Crystals that contain ruthenium: volume per atom and Fermi velocity

For 6 crystals that contain ruthenium the calculated volume per atom and Fermi velocity are given below. The calculations used r2SCAN+SOC and were run in VASP.

\begin{tabular}{lrrr}
\hline
crystal & structure & volume per atom (Å³) & mean Fermi velocity (×10⁵ m/s) \\
\hline
Nb2CuRu & P4/mmm & 15.607 & 3.20 \\
AgRu & CsCl type & 15.318 & 3.50 \\
PtRu & CsCl type & 14.781 & 3.57 \\
ScRu & CsCl type & 16.413 & 5.50 \\
AlRu & CsCl type & 13.292 & 5.72 \\
Al2CuRu & P4/mmm & 13.140 & 6.98 \\
\hline
\end{tabular}

The Fermi velocity is highest for Al2CuRu, with 6.98 ×10⁵ m/s, and lowest for Nb2CuRu, with 3.20 ×10⁵ m/s. On the whole, the Fermi velocity falls as the volume per atom rises: where the volume per atom is larger, the Fermi velocity is mostly lower. For ScRu and AgRu the order is different: ScRu has the larger volume per atom (16.413 Å³ versus 15.318 Å³), while its Fermi velocity (5.50 ×10⁵ m/s) is higher than that of AgRu (3.50 ×10⁵ m/s).